Films with (10-10) faces: band gap, ionisation energy and electron affinity

This table covers 11 films with (10-10) faces and gives band gap, ionisation energy and electron affinity for each. The values come from HSE06@PBE calculations run in GPAW. The structures were relaxed beforehand with PBE.

```
crystal,crystal structure,film,band gap (eV),ionisation energy (eV),electron affinity (eV)
AlIn5N6(10-10),P31m,5.3 Å,1.2,5.83,4.65
BP(10-10),wurtzite,8.3 Å,1.5,5.55,4.06
AlN(10-10),wurtzite,5.4 Å,3.7,6.56,2.82
AlGa2In3As3P3(10-10),P31m,12.3 Å,1.6,5.31,3.71
MgTe(10-10),wurtzite,8.0 Å,3.2,6.33,3.09
Al3Ga3Sb3As2P(10-10),P31m,12.5 Å,1.1,4.99,3.85
Cs2BrCl(10-10),R-3m,7.4 Å,4.7,5.92,1.22
SiGe(10-10),R-3m,"6.9 Å, H-capped",2.2,5.25,3.09
MgZnO2(10-10),R-3m,4.4 Å,2.5,5.60,3.10
AlP(10-10),wurtzite,13.5 Å,2.5,6.15,3.63
MgZnSe2(10-10),P6_3mc,7.2 Å,2.7,6.56,3.81
```

The 4 crystals that contain phosphorus have a mean ionisation energy of 5.50 eV. The others average 6.01 eV. Crystals with a higher ionisation energy tend to have a larger band gap. AlIn5N6(10-10) breaks the tendency. With 5.83 eV, its ionisation energy is higher than the 5.25 eV of SiGe(10-10). Its band gap of 1.2 eV is smaller than the 2.2 eV of SiGe(10-10).